### Crystals of space group P-62m that contain boron compared by volume per atom, density and lattice parameter c

The table lists volume per atom, density and lattice parameter c for 6 crystals of space group P-62m that contain boron, calculated with PBE in SIESTA. The mean atomic mass follows directly from each formula and is not an output of the calculations.

| crystal | volume per atom (Å³) | mean atomic mass (u) | density (g/cm³) | c (Å) |
|---|---|---|---|---|
| Li6Si2B | 13.565 | 12.07 | 1.477 | 2.571 |
| Ni6Si2B | 10.346 | 46.57 | 7.474 | 2.862 |
| Ni6Sn2B | 12.779 | 66.71 | 8.668 | 3.069 |
| Ti6Si2B | 14.747 | 39.35 | 4.431 | 3.316 |
| Ta6Si2B | 15.558 | 128.08 | 13.670 | 3.360 |
| Ga6Si2B | 16.808 | 53.92 | 5.328 | 3.561 |

Sorting by volume per atom roughly sorts by lattice parameter c as well, with larger lattice parameters c mostly among crystals of larger volume per atom. An exception: Li6Si2B has a larger volume per atom than Ni6Si2B (13.565 Å³ against 10.346 Å³), yet its lattice parameter c is smaller (2.571 Å against 2.862 Å). The volume per atom is largest for Ga6Si2B (16.808 Å³) and smallest for Ni6Si2B (10.346 Å³).